Calculations with HSE06 in VASP were carried out for 14 films with (11-20) faces. The table gives the resulting minimum direct gap and electron affinity. All calculations start from geometries relaxed with PBEsol.

```json
[
  {"crystal": "KScO2(11-20)", "crystal structure": "R-3m", "film": "9.6 Å", "minimum direct gap (eV)": 3.69, "electron affinity (eV)": 1.0},
  {"crystal": "Ge(11-20)", "crystal structure": "P6_3/mmc", "film": "12.0 Å, H-capped", "minimum direct gap (eV)": 1.64, "electron affinity (eV)": 3.3},
  {"crystal": "InSb(11-20)", "crystal structure": "wurtzite", "film": "9.2 Å", "minimum direct gap (eV)": 1.70, "electron affinity (eV)": 3.5},
  {"crystal": "MgS2(11-20)", "crystal structure": "R-3m", "film": "3.9 Å", "minimum direct gap (eV)": 3.07, "electron affinity (eV)": 3.5},
  {"crystal": "AlBN2(11-20)", "crystal structure": "P3m1", "film": "4.3 Å", "minimum direct gap (eV)": 3.18, "electron affinity (eV)": 2.6},
  {"crystal": "CdHgS2(11-20)", "crystal structure": "P3m1", "film": "4.2 Å", "minimum direct gap (eV)": 2.85, "electron affinity (eV)": 3.6},
  {"crystal": "ZnS(11-20)", "crystal structure": "R3m", "film": "5.7 Å", "minimum direct gap (eV)": 3.95, "electron affinity (eV)": 2.9},
  {"crystal": "ZnBe3Se2S2(11-20)", "crystal structure": "R3m", "film": "9.0 Å", "minimum direct gap (eV)": 3.49, "electron affinity (eV)": 3.4},
  {"crystal": "Al2CS(11-20)", "crystal structure": "R3m", "film": "6.9 Å", "minimum direct gap (eV)": 1.97, "electron affinity (eV)": 3.4},
  {"crystal": "GaIn2As2P(11-20)", "crystal structure": "P3m1", "film": "4.2 Å", "minimum direct gap (eV)": 2.50, "electron affinity (eV)": 3.3},
  {"crystal": "HgSe(11-20)", "crystal structure": "wurtzite", "film": "6.5 Å", "minimum direct gap (eV)": 1.83, "electron affinity (eV)": 4.2},
  {"crystal": "KLuF4(11-20)", "crystal structure": "R-3m", "film": "7.8 Å", "minimum direct gap (eV)": 8.29, "electron affinity (eV)": 1.0},
  {"crystal": "CsRbTiF6(11-20)", "crystal structure": "P3m1", "film": "6.0 Å", "minimum direct gap (eV)": 7.17, "electron affinity (eV)": 2.1},
  {"crystal": "Cd2HgTe2Se(11-20)", "crystal structure": "P3m1", "film": "9.0 Å", "minimum direct gap (eV)": 1.81, "electron affinity (eV)": 3.9}
]
```

The mean electron affinity is 3.9 eV among the 3 crystals that contain mercury and 2.7 eV among those that do not. A larger electron affinity generally goes together with a smaller minimum direct gap in this table. CdHgS2(11-20) and Ge(11-20) run against this tendency. CdHgS2(11-20) has the larger electron affinity of the two (3.6 eV against 3.3 eV), yet its minimum direct gap is larger (2.85 eV against 1.64 eV).